## Calculation of densities for crystals of three elements

For 12 crystals of three elements, the densities were calculated with SevenNet at the SevenNet-0+D3(BJ) level. The results are given in the table. The column for the mean atomic mass is given by the formula and does not depend on the calculations.

```
crystal   structure  mean atomic mass (u)  density (g/cm³)
In6BSb7          R3                   111              5.8
Ca3BN3       P4/mmm                    25              2.9
Mg2SiO4       P-3m1                    20              3.2
BPS4            I-4                    28              2.6
ScCuS2         P3m1                    43              4.1
NbAlO4        P-4m2                    31              5.2
Bi2TeSe        P3m1                   156              8.2
BiSbBr6          C2                   101              5.0
LiAlF4         Cmmm                    18              3.0
NbS2Cl2        C2/m                    46              3.8
CsRbH2       P4/mmm                    55              3.1
Ga5InTe6         Cm                   102              5.6
```

The extremes of the density are given by Bi2TeSe with 8.2 g/cm³ at the upper end and by BPS4 with 2.6 g/cm³ at the lower end. Where the density is higher, the mean atomic mass is mostly higher too. A departure from this tendency is seen for NbAlO4 and CsRbH2. Although the density of NbAlO4 (5.2 g/cm³) is higher than that of CsRbH2 (3.1 g/cm³), its mean atomic mass is lower, at 31 u against 55 u. Heavier atoms and a lower density are both found for CsRbH2 relative to NbAlO4. The explanation lies in the room the atoms take up: a volume per atom of 29.3 Å³ is obtained for CsRbH2, compared with 9.8 Å³ for NbAlO4. With density given by mean atomic mass over volume per atom, the volume difference determines the order.